### Computed values of electron affinity and minimum direct gap for films with (110) faces

For 16 films with (110) faces, the electron affinity and minimum direct gap were obtained from PBE calculations carried out with GPAW, and the results are collected in the following table. The atomic positions and cell shapes had been optimized beforehand with PBEsol.

```
crystal       crystal structure                     film  electron affinity (eV)  minimum direct gap (eV)
BeO(110)               P4_2/mnm                   11.4 Å                     1.0                     5.95
NaCl(110)             rock salt                   21.8 Å                     1.8                     4.42
CsI(110)              CsCl type                   12.7 Å                     1.4                     3.51
ZrO2(110)              I4_1/amd                    7.1 Å                     2.6                     3.25
MgSiN2(110)                   –  10 Å, Mg at the surface                     2.6                     2.85
Si3SeO5(110)                  –  11 Å, Se at the surface                     3.4                     2.79
BeTe(110)           zinc blende                   17.8 Å                     3.6                     2.10
SnO2(110)              I4_1/amd                    5.7 Å                     4.9                     2.07
SiC(110)            zinc blende         10.8 Å, H-capped                     3.2                     1.95
GaAs(110)           zinc blende                    4.0 Å                     3.5                     1.88
GaN(110)            zinc blende                    7.9 Å                     4.2                     1.73
GeSe2(110)                I-42d                   10.2 Å                     4.3                     1.38
PbS(110)              rock salt                    8.3 Å                     3.2                     1.33
InAs(110)           zinc blende                    8.6 Å                     4.0                     0.88
InAlN2(110)               I-42d                    5.0 Å                     4.3                     0.78
KBiS2(110)               P4/mmm                   17.8 Å                     4.2                     0.15
```

At the upper end of the range of electron affinities stands SnO2(110) with 4.9 eV, and at the lower end BeO(110) with 1.0 eV. As a rule, those crystals whose minimum direct gap is larger have an electron affinity that is smaller. Not every pair follows the trend. SnO2(110), whose minimum direct gap is larger than that of PbS(110) (2.07 eV versus 1.33 eV), has an electron affinity of 4.9 eV, which is larger than the 3.2 eV found for PbS(110).